Computed values for crystals of space group R3m that contain nitrogen: band gaps

The table lists the band gaps of 7 crystals of space group R3m that contain nitrogen, calculated with WC in FLEUR. Before these calculations, the structures had been relaxed with PBEsol. The mean atomic mass is simply worked out from the formula, not obtained from the calculations.

```
crystal,band gap (eV),mean atomic mass (u)
GaAlN2,2.65,31.2
ScInN2,1.25,46.9
GaInN2,0.18,53.1
Y2ScAlN4,0.17,38.2
ZrTaCN,0.00,74.5
HfMoSiN,0.00,79.1
TiTaCN,0.00,63.7
```

The band gap mostly runs against the mean atomic mass: crystals with a higher mean atomic mass generally show a smaller band gap. An exception can be seen in ScInN2 and Y2ScAlN4. With a mean atomic mass of 46.9 u against 38.2 u, ScInN2 has the higher mean atomic mass, and still its band gap is larger: 1.25 eV against 0.17 eV for Y2ScAlN4.